I ran LAK calculations in VASP for 12 lead-doped crystals. The table gives the resulting maximum gap near the Fermi level and maximum atomic spin moment for each of them. I took crystal structures that had already been relaxed with r2SCAN.

```
crystal    crystal structure                             defect  max. gap near the Fermi level (eV)  max. spin moment of an atom (μB)
AlBN2                  P-4m2         Pb-doped, cell of 32 atoms                               2.405                               0.2
NaMgBO3                 C2/c         Pb-doped, cell of 36 atoms                               2.320                               0.3
ScBiO3                   R3c         Pb-doped, cell of 30 atoms                               1.649                               0.2
GaAlN2                  P3m1         Pb-doped, cell of 36 atoms                               1.644                               0.2
AlGa2InO6                 R3         Pb-doped, cell of 40 atoms                               1.618                               0.2
Na3ClO                 Pm-3m         Pb-doped, cell of 40 atoms                               1.465                               0.3
KNa2BN2               I4/mmm         Pb-doped, cell of 30 atoms                               1.309                               0.4
NaInSe2                 R-3m         Pb-doped, cell of 28 atoms                               1.272                               0.1
BiSbS3                     –  Pb-doped, sheet, cell of 20 atoms                               1.074                               0.1
Al8SbAs7                  C2         Pb-doped, cell of 32 atoms                               0.880                               0.1
ScInN2                  P3m1         Pb-doped, cell of 36 atoms                               0.874                               0.1
CdAs2                 I4_122         Pb-doped, cell of 24 atoms                               0.237                               0.4
```

The maximum atomic spin moment and maximum gap near the Fermi level columns show no clear relation to each other. The largest maximum gap near the Fermi level in the table belongs to Pb-doped AlBN2 (2.405 eV), the smallest to Pb-doped CdAs2 (0.237 eV). Among the 3 crystals that contain boron, the maximum gap near the Fermi level averages 2.011 eV. The remaining crystals average 1.190 eV.